The table below lists the Fermi velocity, volume per atom and formation energy of 7 crystals that contain calcium, all calculated with AM05 in SIESTA.

```
crystal  structure  mean Fermi velocity (×10⁵ m/s)  volume per atom (Å³)  formation energy (eV/atom)
CaCuO2      P4/mmm                            6.51                  11.6                       −1.89
CaSi2         R-3m                            4.12                  21.9                       −0.42
CaGe2         R-3m                            4.49                  23.7                       −0.52
CaGa2         R-3m                            7.35                  23.9                       −0.22
CaCd2       I4/mmm                            7.97                  24.3                       −0.26
CaLi2       I4/mmm                            5.35                  27.6                        0.00
CaMg          R-3m                            4.85                  31.9                        0.05
```

No clear connection between the volume per atom and the Fermi velocity was found in this set.